Table of c-axis product of resistivity and mean free path, Young's modulus, longitudinal speed of sound and Poisson's ratio for crystals that contain titanium

The values below are calculated, not measured. They give the c-axis product of resistivity and mean free path, Young's modulus, longitudinal speed of sound and Poisson's ratio of 7 crystals that contain titanium, from r2SCAN runs in the unnamed plane-wave code.

| crystal | c-axis product of resistivity and mean free path (×10⁻¹⁶ Ω m²) | Young's modulus (GPa) | longitudinal speed of sound (km/s) | Poisson's ratio |
|---|---|---|---|---|
| Ti2TaRu3 (P4/mmm) | 20.38 | 285 | 5.973 | 0.303 |
| TiNbMoC2 (R3m) | 15.13 | 351 | 7.743 | 0.256 |
| TiVMoC2 (R3m) | 13.28 | 362 | 8.174 | 0.253 |
| Ti2MoN3 (I4/mmm) | 12.16 | 368 | 8.667 | 0.304 |
| TiNb2CN2 (P-6m2) | 12.21 | 404 | 8.439 | 0.269 |
| HfTi2C2N (I4mm) | 12.46 | 483 | 8.136 | 0.191 |
| Ti2VC2N (I4mm) | 13.99 | 511 | 10.316 | 0.206 |

Of all crystals here, Ti2VC2N has the highest longitudinal speed of sound. Its value is 10.316 km/s. The lowest longitudinal speed of sound belongs to Ti2TaRu3, with 5.973 km/s. In most cases, a crystal with a higher longitudinal speed of sound also has a higher Young's modulus. This is a tendency, not a law. Compare Ti2MoN3 and HfTi2C2N: longitudinal speed of sound 8.667 km/s and 8.136 km/s, Young's modulus 368 GPa and 483 GPa. Here the crystal with the higher longitudinal speed of sound has the lower Young's modulus, against the trend.